The table lists the distance to the site's neighbours and change in volume per atom of 15 point defects in crystals that contain sulfur. All values were calculated with r2SCAN in VASP 6.6.1.

```
crystal     crystal structure                      defect  mean distance to neighbours (Å)  change in volume (%)
SnPb4S5                  R-3m                      25% Ga                             2.77                 −6.83
ZrSeS                    Imma  Te-doped, cell of 24 atoms                             2.91                  1.44
Ag3SBr                     R3                    14.3% Se                             2.77                 −0.80
TaSnS2               P6_3/mmc   I-doped, cell of 32 atoms                             2.78                  2.58
BaTaS3               P6_3/mmc                      25% Nb                             2.50                  0.08
Zr3HfSi4S4               I4mm                    12.5% As                             2.70                  0.51
MgZn3S4                  P3m1                    6.25% As                             2.42                  0.92
Ta3S5                      P1  As-doped, cell of 32 atoms                             2.58                  0.55
ZnCdHgS3                 P3m1                      25% Ag                             2.46                 −1.05
WS3                 ReO3 type  Nb-doped, cell of 32 atoms                             2.38                  1.04
Cd4Se3S                 Pm-3m                      25% In                             2.83                  1.67
Sn4Se3S5                  R3m                    12.5% Ga                             2.54                 −1.97
Li2GePbS4               I-42m  Sb-doped, cell of 32 atoms                             2.46                  2.49
YTlS2                    R-3m                      25% Sn                             2.72                 −0.58
Ba3SeS2                 P-6m2                    8.33% La                             3.05                 −2.35
```

The change in volume per atom of I-doped TaSnS2 is the largest in this set, at 2.58 %. At the other end, SnPb4S5 with 25% Ga has a change in volume per atom of −6.83 %. The data give no sign of a systematic connection between distance to the site's neighbours and change in volume per atom.